## Table: gap between filled and empty levels and maximum atomic spin moment of point defects in crystals that contain aluminium

For 15 point defects in crystals that contain aluminium, the gap between filled and empty levels and maximum atomic spin moment were calculated with HSEsol using VASP, and the results are collected in the table below. The geometries come from an earlier relaxation with r2SCAN.

| crystal | crystal structure | defect | gap between filled and empty levels (eV) | max. spin moment of an atom (μB) |
|---|---|---|---|---|
| MnAl2O4 | spinel | Fe-doped, cell of 56 atoms | 3.363 | 4.49 |
| AlGaO3 | R32 | Al vacancy, cell of 39 atoms | 1.070 | 0.60 |
| TaNb3Al4O16 | Immm | Ge-doped, cell of 24 atoms | 1.014 | 0.41 |
| ScAlN2 | R3m | Al interstitial, cell of 29 atoms | 0.738 | 0.21 |
| ScAl2InN4 | P3m1 | In vacancy, cell of 31 atoms | 0.724 | 0.55 |
| Al2SiO5 | P-1 | Cd-doped, cell of 32 atoms | 0.631 | 0.29 |
| Li3AlH6 | R-3 | Ge-doped, cell of 40 atoms | 0.435 | 0.23 |
| AlBN2 | R3m | N vacancy (site 1 of 4), cell of 31 atoms | 0.259 | 0.11 |
| GaAl3N4 | Cm | Cd-doped, cell of 32 atoms | 0.235 | 0.25 |
| AlAs | zinc blende | Ge-doped, cell of 54 atoms | 0.087 | 0.18 |
| AlP | wurtzite | Si-doped, cell of 36 atoms | 0.000 | 0.15 |
| Al5SbAs2P2 | R3m | Sn-doped, cell of 30 atoms | 0.000 | 0.16 |
| Al3Ga4Sb7 | R3m | Sb-on-Ga antisite (site 4 of 4), cell of 42 atoms | 0.000 | 0.00 |
| ScAl5N6 | C2/m | C-doped, cell of 36 atoms | 0.000 | 0.28 |
| LaAlO3 | Imma | 12.5% Zn | 0.000 | 0.09 |

The 5 crystals that contain oxygen have a mean gap between filled and empty levels of 1.216 eV, compared with 0.248 eV for the others. The maximum atomic spin moment and the gap between filled and empty levels broadly move together. A crystal with a larger maximum atomic spin moment will usually have a larger gap between filled and empty levels, though not always. The trend does not hold everywhere. Compare C-doped ScAl5N6 and the N vacancy in AlBN2, with a maximum atomic spin moment of 0.28 μB and 0.11 μB respectively. Although C-doped ScAl5N6 has the larger maximum atomic spin moment, its gap between filled and empty levels of 0.000 eV is smaller than the 0.259 eV found for the N vacancy in AlBN2.